### Crystals with the Heusler structure that contain arsenic: mean nearest-neighbour distance, density and band gap

The mean nearest-neighbour distance, density and band gap tabulated here were calculated for 7 crystals with the Heusler structure that contain arsenic. The calculations used r2SCAN+D3(BJ) and were run in GPAW. Unlike the other columns, the mean atomic mass is taken from the formula rather than from the calculations.

| crystal | mean nearest-neighbour distance (Å) | density (g/cm³) | band gap (eV) | mean atomic mass (u) |
|---|---|---|---|---|
| Li2AuAs | 2.67 | 8.127 | 0.00 | 71.4 |
| Mg2AuAs | 2.87 | 7.317 | 0.00 | 80.1 |
| Ba2AuAs | 3.44 | 7.209 | 0.78 | 136.6 |
| Sr2AuAs | 3.27 | 6.870 | 0.73 | 111.8 |
| Ca2AuAs | 3.11 | 6.325 | 0.43 | 88.0 |
| Li2CuAs | 2.56 | 4.891 | 0.00 | 38.1 |
| NaLi2As | 2.74 | 2.927 | 1.69 | 27.9 |

On balance, a higher mean atomic mass goes with a larger mean nearest-neighbour distance in this set. Li2AuAs and NaLi2As illustrate an exception: the mean atomic mass of Li2AuAs (71.4 u) is higher than that of NaLi2As (27.9 u), but the mean nearest-neighbour distance of Li2AuAs (2.67 Å) is smaller than that of NaLi2As (2.74 Å). Moving down the group within the series Mg2AuAs 2.87 Å, Ca2AuAs 3.11 Å, Sr2AuAs 3.27 Å, Ba2AuAs 3.44 Å, the mean nearest-neighbour distance goes up each time.